Calculated maximum gap near the Fermi level and distance to the site's neighbours of arsenic-doped crystals

The table lists the maximum gap near the Fermi level and distance to the site's neighbours of 12 arsenic-doped crystals, which we calculate with PBE+D3(BJ) in GPAW.

```
crystal	crystal structure	defect	max. gap near the Fermi level (eV)	mean distance to neighbours (Å)
WMo2Se6	Cm	As-doped, cell of 27 atoms	0.63	2.547
WMoTe2Se2	P-6m2	As-doped, cell of 24 atoms	0.34	2.548
Ga4Se3S	Pm	As-doped, cell of 32 atoms	0.60	2.425
W3MoSe8	P-6m2	As-doped, cell of 36 atoms	0.48	2.531
GaSe	P-6m2	As-doped, −0.75% biaxial strain in the (0001) plane, cell of 32 atoms	0.69	2.412
W2SeS3	P3m1	As-doped, cell of 24 atoms	0.49	2.550
Mo4Se3S5	P3m1	As-doped, cell of 36 atoms	0.37	2.533
WSeS	P3m1	As-doped, cell of 36 atoms	0.42	2.545
GeSiC2	P-6m2	As-doped, cell of 36 atoms	0.96	2.281
GaP	zinc blende	As-doped, cell of 32 atoms	1.60	2.443
WSe2	P6_3/mmc	As-doped, cell of 24 atoms	0.63	2.529
Ga4SeS3	P3m1	As-doped, cell of 32 atoms	0.72	2.409
```

As-doped WMoTe2Se2 gives the smallest maximum gap near the Fermi level we find in this table, 0.34 eV, while As-doped GaP gives the largest maximum gap near the Fermi level, 1.60 eV. In most cases, a larger distance to the site's neighbours goes with a smaller maximum gap near the Fermi level. The tendency does not hold for As-doped WMo2Se6 and As-doped W3MoSe8. Although As-doped WMo2Se6 has the larger distance to the site's neighbours of the two, 2.547 Å against 2.531 Å, its maximum gap near the Fermi level of 0.63 eV is larger than the 0.48 eV of As-doped W3MoSe8. The comparison of As-doped W2SeS3 with As-doped Mo4Se3S5 gives a further exception. Although As-doped W2SeS3 has the larger distance to the site's neighbours, with 2.550 Å against 2.533 Å, its maximum gap near the Fermi level (0.49 eV) is larger than the value for As-doped Mo4Se3S5 (0.37 eV). The mean maximum gap near the Fermi level comes to 0.90 eV for the 4 crystals that contain gallium and to 0.54 eV for the others.